Using PET-OMAD-S in UPET 0.3.1, we calculate the mean nearest-neighbour distance and Grüneisen parameter for each of 8 crystals of two elements. The table shows the values.

```
crystal	mean nearest-neighbour distance (Å)	Grüneisen parameter at 300 K
MoC (WC type)	2.18	1.51
NaAg2 (cubic Laves)	2.94	1.56
PbBr2 (Pnma)	2.98	1.34
BaMg2 (P6_3/mmc)	3.38	1.65
Rb2S (antifluorite)	3.32	1.61
NaMg5 (P-62m)	3.19	1.33
Ti3Hg (Pm-3n)	2.63	1.60
AgRh3 (Cu3Au type)	2.72	2.82
```

Of all entries, AgRh3 shows the largest Grüneisen parameter (2.82) and NaMg5 the smallest Grüneisen parameter (1.33). In this table, Grüneisen parameter and mean nearest-neighbour distance show no clear relation. We find nearly the same Grüneisen parameter for Rb2S and Ti3Hg, 1.61 and 1.60, while their values of mean nearest-neighbour distance, 3.32 Å and 2.63 Å, differ clearly.